Phosphorus-doped crystals: calculated distance to the site's neighbours and substitution energy

For 11 phosphorus-doped crystals, we calculated the distance to the site's neighbours and substitution energy with r2SCAN, using the unnamed code, and the results are collected in the table below.

| crystal | crystal structure | defect | mean distance to neighbours (Å) | substitution energy (eV) |
|---|---|---|---|---|
| LiC2O2 | C2/m | P-doped, cell of 50 atoms | 1.5178 | 0.816 |
| KCSN | Pbcm | P-doped, cell of 32 atoms | 1.5882 | 1.766 |
| InN | wurtzite | P-doped, cell of 48 atoms | 1.7034 | 0.183 |
| WB3 | R-3m | P-doped, cell of 32 atoms | 1.8816 | 2.684 |
| YCuO2 | R-3m | P-doped, cell of 52 atoms | 2.0003 | 6.064 |
| Cu2S | Cmcm | P-doped, cell of 24 atoms | 2.2193 | 0.748 |
| Al3GaIn2N6 | P3m1 | P-doped, cell of 36 atoms | 2.2717 | 2.701 |
| Ti8C5 | R-3m | P-doped, cell of 26 atoms | 2.3250 | 0.352 |
| ZnHgSeS | Pmm2 | P-doped, cell of 32 atoms | 2.3817 | 1.655 |
| HfSiC2 | P3m1 | P-doped, cell of 36 atoms | 2.4181 | -0.740 |
| Mg2Zn2HgSe5 | I-4m2 | P-doped, cell of 50 atoms | 2.4703 | 3.173 |

Of all the entries, P-doped YCuO2 reaches the highest substitution energy, 6.064 eV, whereas P-doped HfSiC2 shows the lowest, -0.740 eV. The distance to the site's neighbours does not follow the substitution energy in any evident way across this set. Each defect is taken as neutral, and its energy refers to exchange of atoms with the pure elements.